The table below lists the maximum atomic spin moment, distance to the site's neighbours, gap between filled and empty levels and change in volume per atom of 9 point defects in crystals that contain magnesium, calculated with r2SCAN+rVV10 in the unnamed code.

```json
[
  {"crystal": "Mg2AlAgS4", "crystal structure": "I-42m", "defect": "Fe-doped, cell of 64 atoms", "max. spin moment of an atom (μB)": 3.4, "mean distance to neighbours (Å)": 2.3481, "gap between filled and empty levels (eV)": 0.9, "change in volume (%)": -0.447},
  {"crystal": "MgVO3", "crystal structure": "Cmcm", "defect": "Fe-doped, cell of 40 atoms", "max. spin moment of an atom (μB)": 3.7, "mean distance to neighbours (Å)": 1.7269, "gap between filled and empty levels (eV)": 0.0, "change in volume (%)": 0.149},
  {"crystal": "MgAl2O4", "crystal structure": "Cmcm", "defect": "Ni-doped, cell of 70 atoms", "max. spin moment of an atom (μB)": 0.9, "mean distance to neighbours (Å)": 1.9569, "gap between filled and empty levels (eV)": 1.0, "change in volume (%)": 0.177},
  {"crystal": "Mg3BN3", "crystal structure": "P6_3/mmc", "defect": "Ge-doped, cell of 56 atoms", "max. spin moment of an atom (μB)": 0.2, "mean distance to neighbours (Å)": 1.7593, "gap between filled and empty levels (eV)": 0.6, "change in volume (%)": 1.562},
  {"crystal": "La2MgCoO6", "crystal structure": "R-3", "defect": "Ir-doped, cell of 40 atoms", "max. spin moment of an atom (μB)": 1.0, "mean distance to neighbours (Å)": 1.9364, "gap between filled and empty levels (eV)": 0.0, "change in volume (%)": 1.859},
  {"crystal": "MgO", "crystal structure": "rock salt", "defect": "As-doped, cell of 54 atoms", "max. spin moment of an atom (μB)": 0.4, "mean distance to neighbours (Å)": 2.2557, "gap between filled and empty levels (eV)": 0.0, "change in volume (%)": 2.274},
  {"crystal": "MgVO2", "crystal structure": "C2/m", "defect": "Y-doped, cell of 32 atoms", "max. spin moment of an atom (μB)": 2.3, "mean distance to neighbours (Å)": 2.2546, "gap between filled and empty levels (eV)": 0.0, "change in volume (%)": 3.152},
  {"crystal": "MgCrF6", "crystal structure": "R-3", "defect": "In-doped, cell of 32 atoms", "max. spin moment of an atom (μB)": 1.5, "mean distance to neighbours (Å)": 2.0595, "gap between filled and empty levels (eV)": 0.0, "change in volume (%)": 3.440},
  {"crystal": "Mg2VO3", "crystal structure": "Immm", "defect": "S-doped, cell of 36 atoms", "max. spin moment of an atom (μB)": 2.3, "mean distance to neighbours (Å)": 2.2995, "gap between filled and empty levels (eV)": 2.0, "change in volume (%)": 4.437}
]
```

Within this table, the maximum atomic spin moment and the distance to the site's neighbours show no clear relation to each other. Among the 3 crystals that contain vanadium, the maximum atomic spin moment averages 2.8 μB, whereas the remaining crystals average 1.2 μB. The maximum atomic spin moment ranges from 0.2 μB for Ge-doped Mg3BN3 to 3.7 μB for Fe-doped MgVO3.